Calculations with mBJ in VASP provided the net spin moment per atom and band gap for the 9 crystals of four elements in the following table. With r2SCAN, the crystal structures had been relaxed prior to the calculations reported here. Unlike the other columns, the mean atomic mass follows from the formula alone and was not calculated.

```
crystal     structure  mean atomic mass (u)  net moment per atom (μB)  band gap (eV)
La2ScFeO6         R-3                  47.5                     0.500            2.1
Sc4MnZnSe8      F-43m                  66.6                     0.357            1.1
CsIn2MoF6       Fm-3m                  57.2                     0.300            1.6
KIn2MoF6        Fm-3m                  47.9                     0.300            2.3
CaMgNi4O8         I-4                  30.5                     0.286            1.1
LuTiSi2O7        C2/c                  35.5                     0.091            2.2
MnGaTe2I         P2/m                 101.4                     0.000            0.3
SrHfFe2O6          R3                  47.4                     0.000            2.4
MnGaSe2I         P2/m                  81.9                     0.000            1.0
```

In this set of crystals, the net spin moment per atom does not follow the band gap in any clear way.